**Calculated elastic constant C12 and volume per atom for crystals of space group P-6m2 that contain carbon**

All values in this table were calculated with SevenNet-l3i5, using SevenNet 0.13.0. It covers the elastic constant C12 and volume per atom of 7 crystals of space group P-6m2 that contain carbon. Calculations of this kind did not show whether all of these crystals could be synthesised, and some were known only as hypothetical structures.

| crystal | C12 (GPa) | volume per atom (Å³) |
|---|---|---|
| VWC2 | 360 | 11.41 |
| NbVC2 | 329 | 12.31 |
| Ta2V3C5 | 201 | 10.12 |
| Zr3Ta2C5 | 177 | 12.93 |
| ZnCr4SnC2 | 122 | 12.02 |
| NbAlWC | 116 | 14.20 |
| Na4SrCS | 61 | 23.23 |

- VWC2 came out with the highest elastic constant C12, 360 GPa. At the other end, Na4SrCS gave 61 GPa.
- As a rule, where the elastic constant C12 was higher, the volume per atom was smaller.
- Against the tendency, VWC2 shows a higher elastic constant C12 than Ta2V3C5 (360 GPa vs. 201 GPa), while its volume per atom is larger (11.41 Å³ vs. 10.12 Å³).